Results on electronic permittivity, band gap and maximum zone-centre phonon frequency without LO shift for crystals that contain magnesium

Listed here are 7 crystals that contain magnesium with their electronic permittivity, band gap and maximum zone-centre phonon frequency without LO shift, each obtained from a PBEsol calculation in the unnamed plane-wave code. Calculations with PBEsol tend to give band gaps below the measured ones.

| crystal | structure | electronic relative permittivity | band gap (eV) | max. phonon at Γ, no LO shift (cm⁻¹) |
|---|---|---|---|---|
| MgBe2As2 | P-3m1 | 10.8 | 0.3 | 481 |
| MgCd5S6 | Cm | 5.9 | 1.3 | 335 |
| Mg2Cd2Te3Se | C2 | 6.7 | 1.4 | 272 |
| KMgP | P4/nmm | 6.1 | 1.7 | 341 |
| Mg2TeSe | I-42d | 5.3 | 2.3 | 300 |
| MgSe | zinc blende | 4.8 | 2.5 | 270 |
| MgO2 | Pa-3 | 3.1 | 4.0 | 904 |

Looking across the table, electronic permittivity tends to fall as band gap rises, although the trend is not strict. For Mg2Cd2Te3Se and MgCd5S6, things go the other way: Mg2Cd2Te3Se leads in band gap with 1.4 eV against 1.3 eV, but its electronic permittivity is higher, at 6.7 compared with 5.9. The largest band gap in the table belongs to MgO2, at 4.0 eV, and the smallest to MgBe2As2, at 0.3 eV.